Calculations with PBE in VASP 6.6.1 provide the transverse speed of sound, Poisson's ratio and formation energy of the 19 crystals that contain iron gathered in the table below.

\begin{tabular}{lrrr}
\hline
crystal & transverse speed of sound (km/s) & Poisson's ratio & formation energy (eV/atom) \\
\hline
Li4FeF7 (F-43m) & 2.6 & 0.361 & -2.705 \\
Fe2Ni (I4/mmm) & 2.5 & 0.361 & -0.014 \\
Mn6FePd (Pm-3) & 3.0 & 0.351 & 0.168 \\
VFeSb (half-Heusler) & 2.8 & 0.334 & -0.217 \\
InFeCo2 (Heusler) & 2.7 & 0.323 & 0.070 \\
Fe5Ni (Cmmm) & 3.0 & 0.320 & 0.012 \\
FeCo3 (Cu3Au type) & 3.2 & 0.313 & 0.013 \\
Fe3Co2Pt (P4/mmm) & 2.8 & 0.312 & -0.089 \\
FeRu (CsCl type) & 3.1 & 0.310 & 0.178 \\
MnFeNi2 (P4/mmm) & 3.0 & 0.301 & -0.002 \\
Fe3Co (Fm-3m) & 3.4 & 0.286 & -0.041 \\
FeCoNi2 (P4/mmm) & 3.3 & 0.286 & -0.064 \\
TaFeSb (half-Heusler) & 2.8 & 0.284 & -0.292 \\
AlFe2W (I4/mmm) & 3.3 & 0.276 & -0.235 \\
LiFeF4 (Cmmm) & 3.0 & 0.264 & -2.415 \\
FeSi2 (P4/mmm) & 5.0 & 0.224 & -0.386 \\
Ca2FeH6 (Fm-3m) & 4.0 & 0.204 & -0.537 \\
FeTeS (Pmn2\_1) & 3.5 & 0.199 & -0.267 \\
Fe2SbAsS2 (Pc) & 3.9 & 0.188 & -0.383 \\
\hline
\end{tabular}

- Of the crystals listed, FeSi2 has the highest transverse speed of sound, 5.0 km/s, and Fe2Ni the lowest, at 2.5 km/s.
- Comparing the Poisson's ratio with the transverse speed of sound, one finds that a higher Poisson's ratio goes with a lower transverse speed of sound in most of the table.
- Compare FeCo3 and TaFeSb. Although the Poisson's ratio of FeCo3 is higher (0.313 against 0.284), its transverse speed of sound (3.2 km/s) is higher than the 2.8 km/s of TaFeSb.